**Mean nearest-neighbour distance and surface energy for films with (10-10) faces**

Each row is one of 9 films with (10-10) faces. The columns hold mean nearest-neighbour distance and surface energy. The values come from PET-OMat-S calculations run in UPET 0.3.1.

```
crystal        crystal structure    film  mean nearest-neighbour distance (Å)  surface energy (J/m²)
NbCu(10-10)            NiAs type   6.9 Å                                2.392                   1.01
FeGe(10-10)               P6/mmm  11.5 Å                                2.435                   1.25
CoPd(10-10)                 R-3m   5.3 Å                                2.482                   1.70
CdZnS2(10-10)             P6_3mc   6.9 Å                                2.341                   0.38
Li3N(10-10)               P6/mmm  18.8 Å                                2.015                   0.51
MgS(10-10)                P6_3mc  10.3 Å                                2.392                   0.65
HfAl2(10-10)            P6_3/mmc   4.5 Å                                2.726                   1.59
Ru(10-10)                    hcp   4.6 Å                                2.585                   2.81
GaN(10-10)              wurtzite   5.6 Å                                1.858                   1.43
```

The surface energy ranges from 0.38 J/m² for CdZnS2(10-10) to 2.81 J/m² for Ru(10-10). Where the mean nearest-neighbour distance is larger, the surface energy is usually higher too. MgS(10-10) and GaN(10-10) are one exception to this. The mean nearest-neighbour distance of MgS(10-10) is larger (2.392 Å against 1.858 Å). Its surface energy is lower (0.65 J/m² against 1.43 J/m²).